## A survey of change in volume per atom, maximum gap near the Fermi level and maximum atomic spin moment in point defects in crystals that contain oxygen

The table summarizes PBEsol results from Quantum ESPRESSO for the change in volume per atom, maximum gap near the Fermi level and maximum atomic spin moment of 16 point defects in crystals that contain oxygen.

| crystal | crystal structure | defect | change in volume (%) | max. gap near the Fermi level (eV) | max. spin moment of an atom (μB) |
|---|---|---|---|---|---|
| ZrO2 | P4_2/nmc | 6.25% P | 8.2 | 1.463 | 0.29 |
| Mn3Zn2O8 | P6_3mc | Al-doped, cell of 26 atoms | -2.6 | 0.511 | 2.27 |
| HfO2 | P4_2/nmc | 6.25% F, −3% biaxial strain in the (001) plane | -0.1 | 4.183 | 0.07 |
| InFe3O6 | R3 | Hg-doped, cell of 40 atoms | 0.1 | 0.217 | 3.51 |
| KBe2BO3F2 | R32 | N-doped, cell of 36 atoms | 0.6 | 4.162 | 0.40 |
| K2MoO4 | spinel | 25% V | -0.9 | 3.976 | 0.21 |
| MgGaInO4 | R3m | 6.25% N | 0.8 | 1.307 | 0.50 |
| MnMoO4 | P2/c | In-doped, cell of 24 atoms | 2.3 | 0.269 | 3.76 |
| NaNO3 | R-3c | 12.5% Ge | 3.7 | 3.012 | 0.17 |
| NaO | P-62m | P-doped, cell of 36 atoms | 5.9 | 0.873 | 0.16 |
| YTaO4 | C2/c | 25% Mo | -0.2 | 2.521 | 0.43 |
| ScInO3 | P6_3/mmc | Cd-doped, cell of 30 atoms | 0.7 | 2.307 | 0.11 |
| Sc3PO7 | R3m | 14.3% F | 5.0 | 3.893 | 0.15 |
| Rb2Al2As2O7 | Imm2 | 14.3% N | 2.3 | 2.600 | 0.56 |
| CO2 | P4_12_12 | 25% B | 5.0 | 6.557 | 0.09 |
| ZrHfTi2O8 | Pm | In-doped, cell of 24 atoms | 4.0 | 3.431 | 0.13 |

The maximum atomic spin moment and the maximum gap near the Fermi level tend to run counter to each other, with a larger maximum atomic spin moment generally accompanied by a smaller maximum gap near the Fermi level. Not every crystal follows this pattern. Compare N-doped KBe2BO3F2 and Cd-doped ScInO3, whose maximum atomic spin moment values are 0.40 μB and 0.11 μB, respectively. Although the maximum atomic spin moment of N-doped KBe2BO3F2 is larger, its maximum gap near the Fermi level (4.162 eV) is larger than that of Cd-doped ScInO3 (2.307 eV). Rb2Al2As2O7 with 14.3% N and P-doped NaO also go against the tendency. With 0.56 μB, Rb2Al2As2O7 with 14.3% N has the larger maximum atomic spin moment of the two (P-doped NaO: 0.16 μB), but its maximum gap near the Fermi level of 2.600 eV is larger than the 0.873 eV found for P-doped NaO. Of all entries, In-doped MnMoO4 shows the largest maximum atomic spin moment, 3.76 μB, and HfO2 with 6.25% F the smallest, 0.07 μB.